# Density and shortest interatomic distance in a set of crystals with the cubic perovskite structure

For 6 crystals with the cubic perovskite structure, I computed the density and shortest interatomic distance with the unnamed code at the PBEsol level, and the results are collected in the following table. I obtained the mean atomic mass from the formula, not from the calculations.

```
crystal  mean atomic mass (u)  density (g/cm³)  shortest distance (Å)
TlCdI3                  139.5              6.0                   2.90
RbHgI3                  133.4              5.4                   2.95
LaReN3                   73.4             10.1                   1.96
CsGeBr3                  89.1              4.5                   2.74
MgRuO3                   34.7              5.1                   1.92
NaCuI3                   93.4              4.9                   2.71
```

The density ranges from 4.5 g/cm³ for CsGeBr3 to 10.1 g/cm³ for LaReN3. Sorting the crystals by mean atomic mass does not bring their densities into any recognizable pattern.